### Computed volume per atom, formation energy and density for crystals of space group P6_3/mmc

Using UPET, the volume per atom, formation energy and density were calculated at the PET-MAD-S 1.6 level for 12 crystals of space group P6_3/mmc, and the values are summarised in the following table.

```
crystal,volume per atom (Å³),formation energy (eV/atom),density (g/cm³)
Zr2InC,18.49,-0.86,6.94
Hf3C2,15.27,-0.80,12.17
ScTaC2,11.75,-0.71,8.83
ScZnAu,17.81,-0.68,9.55
Nb4SiC3,12.62,-0.65,7.17
Pt2Si3,15.94,-0.53,9.88
K2NaAs,32.33,-0.53,2.26
K3Bi,43.46,-0.44,3.12
Na3Bi,29.15,-0.41,3.96
Rb3Bi,49.29,-0.40,3.92
GaInTe3,32.42,-0.18,5.81
NaCuSi,20.47,0.13,3.10
```

In general, the volume per atom tends to be smaller where the density is higher. The comparison of Rb3Bi with K2NaAs runs counter to this trend. Although Rb3Bi has the higher density of the two (3.92 g/cm³ against 2.26 g/cm³), its volume per atom is larger (49.29 Å³ against 32.33 Å³). Of Rb3Bi and K2NaAs, the former occupies more volume per atom yet is denser. The difference lies in the mean atomic mass, which is 116.35 u for Rb3Bi and 44.03 u for K2NaAs. With densities of 3.96 g/cm³ and 3.92 g/cm³, Na3Bi and Rb3Bi are nearly matched, but the volume per atom of Na3Bi is 29.15 Å³ and that of Rb3Bi is 49.29 Å³. At 49.29 Å³, the volume per atom of Rb3Bi is the largest in the set. The smallest value, 11.75 Å³, belongs to ScTaC2. In the series Na3Bi 29.15 Å³, K3Bi 43.46 Å³, Rb3Bi 49.29 Å³, in which a single element is replaced by the next one down its group, the volume per atom increases at each step.